# Table of minimum direct gap and ionisation energy for films with (110) faces

For 10 films with (110) faces I ran LDA calculations in Quantum ESPRESSO 7.5 to get the minimum direct gap and ionisation energy. The values are in the table. I used structures relaxed beforehand with r2SCAN.

\begin{tabular}{lrrrr}
\hline
crystal & crystal structure & film & minimum direct gap (eV) & ionisation energy (eV) \\
\hline
In2SbAs(110) & I-42d & 13.4 Å & 0.4 & 4.865 \\
MgTe2(110) & Pa-3 & 12.4 Å & 0.9 & 5.011 \\
ZnO(110) & zinc blende & 11.3 Å & 1.1 & 6.291 \\
CdSe(110) & zinc blende & 8.8 Å & 1.2 & 5.905 \\
BP(110) & zinc blende & 19.2 Å & 1.3 & 5.667 \\
SnC(110) & zinc blende & 8.9 Å, H-capped & 1.8 & 4.665 \\
SiO2(110) & C222\_1 & 13.1 Å & 2.0 & 7.147 \\
GeO2(110) & I-42d & 9.0 Å & 2.3 & 8.369 \\
Na2PtH6(110) & Fm-3m & 7.7 Å & 3.6 & 6.315 \\
SrCl2(110) & fluorite & 22.0 Å & 4.4 & 6.372 \\
\hline
\end{tabular}

Where the ionisation energy is higher, the minimum direct gap is usually larger too. The rule is not strict. ZnO(110) and SnC(110) do not fit the trend: ionisation energy 6.291 eV against 4.665 eV, yet minimum direct gap 1.1 eV against 1.8 eV, so the minimum direct gap of ZnO(110) is smaller. Mean ionisation energy: 7.269 eV over the 3 crystals that contain oxygen, 5.543 eV over all others.